Computed electron affinity, surface energy and mean nearest-neighbour distance of films with (100) faces

Listed here are 10 films with (100) faces together with their electron affinity, surface energy and mean nearest-neighbour distance, each obtained from a PBEsol calculation in VASP 6.6.1.

```
crystal,crystal structure,film,electron affinity (eV),surface energy (J/m²),mean nearest-neighbour distance (Å)
La2Si3N4O3(100),P-42_1m,7.8 Å,2.2,2.23,1.75
CaLi2SiO4(100),I-42m,10.1 Å,3.0,1.04,1.79
Sr2HfTiO6(100),I4/m,5.6 Å,1.8,1.06,2.00
Mg5ZnO6(100),C2/m,6.3 Å,2.1,1.00,2.09
MgZn2S3(100),I-4m2,7.7 Å,3.6,0.54,2.30
Ag2S(100),Cmcm,4.6 Å,3.5,0.32,2.35
ZnCd2Hg2S5(100),Imm2,6.1 Å,4.4,0.39,2.43
MgCd4Se4S(100),Imm2,4.3 Å,3.8,0.33,2.51
PbSnS2(100),C2/m,8.2 Å,3.5,0.28,2.65
LiBiTeSe(100),Pmn2_1,4.5 Å,3.7,0.19,2.75
```

The mean nearest-neighbour distance and the electron affinity move largely in step, and a larger electron affinity is found mostly among the crystals whose mean nearest-neighbour distance is larger. Among the crystals that break the pattern are Sr2HfTiO6(100) and La2Si3N4O3(100), where a larger mean nearest-neighbour distance for Sr2HfTiO6(100) (2.00 Å against 1.75 Å) goes with a smaller electron affinity (1.8 eV against 2.2 eV).

A similar exception holds for Mg5ZnO6(100) compared with CaLi2SiO4(100): with 2.09 Å against 1.79 Å, Mg5ZnO6(100) has the larger mean nearest-neighbour distance, but its electron affinity is smaller, at 2.1 eV as opposed to 3.0 eV for CaLi2SiO4(100). At 4.4 eV, the electron affinity of ZnCd2Hg2S5(100) is the largest listed, whereas that of Sr2HfTiO6(100), at 1.8 eV, is the smallest.